Here are 7 crystals of two elements with their maximum atomic spin moment and mean nearest-neighbour distance, all calculated with PBEsol in VASP 6.6.1.

```
crystal            max. spin moment of an atom (μB)  mean nearest-neighbour distance (Å)
Co4Rh (Immm)                                  1.684                                2.417
Ti3Ag5 (P4/mmm)                               0.431                                2.788
Co3Ni (Imm2)                                  1.607                                2.433
FeP (I4/mmm)                                  1.648                                2.302
VCo2 (CdI2 type)                              0.805                                2.464
Ni2Rh (CdI2 type)                             0.735                                2.488
Li7Mo (Fm-3m)                                 2.699                                2.919
```

Of all the crystals here, Li7Mo comes out with the largest maximum atomic spin moment (2.699 μB), while Ti3Ag5 has the smallest (0.431 μB). The mean nearest-neighbour distance tells you little about the maximum atomic spin moment here. The two show no clear link in this table.